Table of elastic constant C44, longitudinal speed of sound, elastic constant C11 and density for crystals of space group P4/mmm

For 17 crystals of space group P4/mmm, the table gives the elastic constant C44, longitudinal speed of sound, elastic constant C11 and density as calculated with PET-MAD-S 1.6 in UPET.

| crystal | C44 (GPa) | longitudinal speed of sound (km/s) | C11 (GPa) | density (g/cm³) |
|---|---|---|---|---|
| LaSc2S4I | 0.8 | 4.4 | 77.5 | 3.24 |
| CuAgCl2 | 3.6 | 3.4 | 59.7 | 5.26 |
| ScH2F | 15.7 | 7.2 | 115.8 | 1.79 |
| LaSnPb2 | 15.8 | 2.5 | 59.2 | 9.54 |
| MgPbS2 | 25.1 | 4.5 | 107.5 | 5.36 |
| CaPbF4 | 25.1 | 4.5 | 112.6 | 5.80 |
| GaH2F | 29.2 | 6.5 | 157.5 | 3.34 |
| Ta3Nb | 40.3 | 3.4 | 171.9 | 14.50 |
| Nb2RuMo | 60.7 | 5.4 | 349.0 | 9.73 |
| TaMoC2 | 75.6 | 6.2 | 426.5 | 11.64 |
| Al5RhW2 | 87.2 | 5.7 | 252.5 | 8.46 |
| HfMoC2 | 100.8 | 6.3 | 423.4 | 11.05 |
| ZrMoC2 | 102.5 | 7.4 | 387.8 | 7.59 |
| VMoC2 | 108.3 | 8.0 | 440.7 | 7.29 |
| TiAl2W | 109.5 | 5.6 | 293.2 | 7.61 |
| K2TaVO6 | 112.9 | 8.0 | 403.0 | 5.67 |
| TiAl2Cu | 113.1 | 6.6 | 196.4 | 4.78 |

In most cases, a crystal with a higher elastic constant C11 also has a higher elastic constant C44. Against this tendency, TaMoC2 has a higher elastic constant C11 than TiAl2Cu (426.5 GPa against 196.4 GPa) and still a lower elastic constant C44 (75.6 GPa against 113.1 GPa). The 3 crystals that contain aluminium have a mean elastic constant C44 of 103.3 GPa. For the others, the mean is 51.2 GPa.